## Table: density and volume per atom of crystals that contain titanium

This table covers 10 crystals that contain titanium. It shows density and volume per atom. These were computed with PET-MAD-S 1.6, using UPET 0.3.1. The mean atomic mass does not depend on the method. It follows from the formula.

| crystal | density (g/cm³) | volume per atom (Å³) | mean atomic mass (u) |
|---|---|---|---|
| HfTiS4 (Pc) | 5.3 | 18.6 | 59.1 |
| TiCoSb (half-Heusler) | 7.6 | 16.6 | 76.2 |
| Zr3TiN2 (Pm) | 6.4 | 15.1 | 58.3 |
| TiWSi2Ge2 (C2) | 8.3 | 14.4 | 72.2 |
| Ti5Al2C3 (R-3m) | 4.1 | 13.2 | 32.9 |
| Sr2HfTiO6 (Pmm2) | 6.3 | 13.1 | 49.8 |
| ZrHf2TiN4 (Cmmm) | 10.2 | 11.3 | 69.0 |
| CaTiO3 (I4/mcm) | 4.0 | 11.2 | 27.2 |
| HfTi3O8 (Immm) | 5.7 | 10.9 | 37.5 |
| HfTi5N6 (C2/m) | 7.0 | 9.9 | 41.8 |

- ZrHf2TiN4 has the highest density, at 10.2 g/cm³. CaTiO3 has the lowest, at 4.0 g/cm³.
- Density and mean atomic mass tend to go together. Where the density is higher, the mean atomic mass is usually higher too.
- HfTi5N6 and HfTiS4 are one exception. The density of HfTi5N6 is higher (7.0 g/cm³ against 5.3 g/cm³). But its mean atomic mass is lower (41.8 u against 59.1 u).
- Why is HfTiS4 less dense than HfTi5N6? Its atoms are heavier, but they take up more room: 18.6 Å³ per atom, against 9.9 Å³. Density is mean atomic mass divided by volume per atom. The larger volume more than makes up for the higher mass.
- The mean density is 7.9 g/cm³ for the 3 crystals that contain nitrogen, and 5.9 g/cm³ for the others.